We calculated the density, effective hole mass and bulk modulus of 13 crystals that contain arsenic with PBEsol, using the unnamed plane-wave code, and the results are collected in the following table.

```
crystal         structure  density (g/cm³)  hole mass (mₑ)  bulk modulus (GPa)
Al2Ga2Sb3As            Cm            4.836            0.10                  57
Al2GaSb2As             Cm            4.574            0.14                  58
Al3In3SbAs3P2        P31m            4.546            0.16                  64
Al2Ga4As3P3            C2            4.201            0.20                  78
Al3Ga2InAs5P           Cm            4.428            0.20                  70
Zn3Al3SbAs2Se3         Cm            4.605            0.23                  63
Mg2Si2As3P             C2            3.310            0.25                  65
Al3AsP2                Cc            2.842            0.31                  82
Al4AsP3             P-43m            2.722            0.31                  83
Al5Sb3As2            Imm2            4.077            0.32                  60
Ge2As2O            Cmc2_1            4.926            0.38                  28
Ca4In4Sb3As           R3m            4.960            0.49                  40
Mg2AsN3            Cmc2_1            3.810            1.29                 135
```

Of all entries, Ca4In4Sb3As shows the highest density, 4.960 g/cm³, and Al4AsP3 the lowest, 2.722 g/cm³. Crystals with a higher density tend to have a lower bulk modulus. An exception is Al3In3SbAs3P2: its density (4.546 g/cm³) is higher than that of Al5Sb3As2 (4.077 g/cm³), yet its bulk modulus (64 GPa) is higher than that of Al5Sb3As2 (60 GPa). Separating the 6 crystals that contain phosphorus from the others gives mean values of the density of 3.675 g/cm³ and 4.541 g/cm³, respectively.